The table lists the defect formation energy and maximum gap near the Fermi level of 11 oxygen vacancies in crystals that contain oxygen, calculated with PBE in VASP 6.6.1.

| crystal | crystal structure | defect | defect formation energy (eV) | max. gap near the Fermi level (eV) |
|---|---|---|---|---|
| ZnSn2O3 | – | O vacancy (next to 1 Sn and 3 Zn), sheet, cell of 35 atoms | 3.3 | 1.82 |
| MgGeO3 | C2/m | O vacancy (site 3 of 3), cell of 29 atoms | 3.4 | 2.35 |
| SiGeN2O | Cm | O vacancy, −1.5% biaxial strain in the (001) plane, cell of 34 atoms | 3.9 | 3.55 |
| Ba2TiSnO6 | Amm2 | O vacancy (next to 1 Sn and 1 Ti), cell of 29 atoms | 3.9 | 1.16 |
| Zn2Al3InO8 | Cm | O vacancy (site 8 of 8), cell of 27 atoms | 3.9 | 1.83 |
| CaV2O6 | C2/m | O vacancy (site 3 of 3), cell of 26 atoms | 4.2 | 2.23 |
| Mg2Zn3O5 | R3m | O vacancy (site 4 of 5), cell of 29 atoms | 4.2 | 1.08 |
| HfSi2SnO8 | Cmm2 | O vacancy (site 4 of 4), cell of 23 atoms | 5.5 | 1.43 |
| TaNbO5 | P2_1/m | O vacancy (site 3 of 4), cell of 27 atoms | 5.6 | 1.45 |
| Hf3TiO8 | I-42m | O vacancy (4-fold site), cell of 23 atoms | 5.7 | 2.57 |
| Lu4NbAlO10 | Cc | O vacancy (site 5 of 10), cell of 31 atoms | 5.9 | 2.15 |

In this table, the maximum gap near the Fermi level and the defect formation energy show no clear relation. Averaged over the 3 crystals that contain tin, the maximum gap near the Fermi level is 1.47 eV. Over the remaining crystals it is 2.15 eV. The maximum gap near the Fermi level is largest for the O vacancy in SiGeN2O, at 3.55 eV, and smallest for the O vacancy in Mg2Zn3O5, at 1.08 eV. The energies given are for neutral defects. Atoms added or removed are exchanged with the pure elements.